**Point defects in crystals that contain tantalum: change in volume per atom, maximum gap near the Fermi level and distance to the site's neighbours**

For 8 point defects in crystals that contain tantalum, the change in volume per atom, maximum gap near the Fermi level and distance to the site's neighbours were calculated with PBE using VASP, and the results are given below.

```json
[
  {"crystal": "LaTi2TaO8", "crystal structure": "I-4m2", "defect": "Ga-doped, cell of 36 atoms", "change in volume (%)": -0.32, "max. gap near the Fermi level (eV)": 2.7, "mean distance to neighbours (Å)": 1.8828},
  {"crystal": "TaNbO5", "crystal structure": "P2/m", "defect": "5% H", "change in volume (%)": -0.25, "max. gap near the Fermi level (eV)": 2.7, "mean distance to neighbours (Å)": 2.0131},
  {"crystal": "Ba3Ta2CdO9", "crystal structure": "P-3m1", "defect": "Nb-doped, cell of 30 atoms", "change in volume (%)": -0.04, "max. gap near the Fermi level (eV)": 3.2, "mean distance to neighbours (Å)": 2.0241},
  {"crystal": "Ta2O5", "crystal structure": "Cmmm", "defect": "Zr-doped, cell of 28 atoms", "change in volume (%)": 1.63, "max. gap near the Fermi level (eV)": 2.3, "mean distance to neighbours (Å)": 2.0999},
  {"crystal": "Ta3Al3N8", "crystal structure": "R-3m", "defect": "P-doped, cell of 28 atoms", "change in volume (%)": 4.02, "max. gap near the Fermi level (eV)": 0.3, "mean distance to neighbours (Å)": 2.3150},
  {"crystal": "LaYTa2O8", "crystal structure": "P2", "defect": "12.5% Cl", "change in volume (%)": 17.37, "max. gap near the Fermi level (eV)": 3.8, "mean distance to neighbours (Å)": 2.4976},
  {"crystal": "NaLiTa2O6", "crystal structure": "R3", "defect": "Pb-doped, cell of 40 atoms", "change in volume (%)": 3.07, "max. gap near the Fermi level (eV)": 2.7, "mean distance to neighbours (Å)": 2.6039},
  {"crystal": "NaTa2AgS6", "crystal structure": "C2/m", "defect": "Hf-doped, cell of 30 atoms", "change in volume (%)": 0.51, "max. gap near the Fermi level (eV)": 0.2, "mean distance to neighbours (Å)": 2.6324}
]
```

The change in volume per atom of LaYTa2O8 with 12.5% Cl, 17.37 %, is the largest value in the table, and that of Ga-doped LaTi2TaO8, −0.32 %, is the smallest. Crystals with a larger change in volume per atom mostly have a larger distance to the site's neighbours as well. An exception is P-doped Ta3Al3N8, whose change in volume per atom of 4.02 % is larger than that of Hf-doped NaTa2AgS6 (0.51 %), while its distance to the site's neighbours, 2.3150 Å, is smaller than that of Hf-doped NaTa2AgS6, 2.6324 Å.